# Table of ionisation energy and band gap for single layers that contain tellurium

The following 8 single layers that contain tellurium were calculated with rSCAN in VASP 6.6.1, and the table gives their ionisation energy and band gap.

```
crystal      ionisation energy (eV)  band gap (eV)
WTe2                          4.905            1.1
MnBiSbTe4                     4.929            0.9
PtTe2                         4.980            0.8
CdBiSbTe4                     5.286            0.8
BiSb3Te3Se3                   5.395            0.7
GaTe                          5.545            1.8
InTe                          5.686            1.8
ZrTe2                         5.990            0.8
```

The ionisation energy and the band gap show no consistent trend with respect to each other here. In this table the ionisation energy is highest for ZrTe2 and lowest for WTe2, with values of 5.990 eV and 4.905 eV.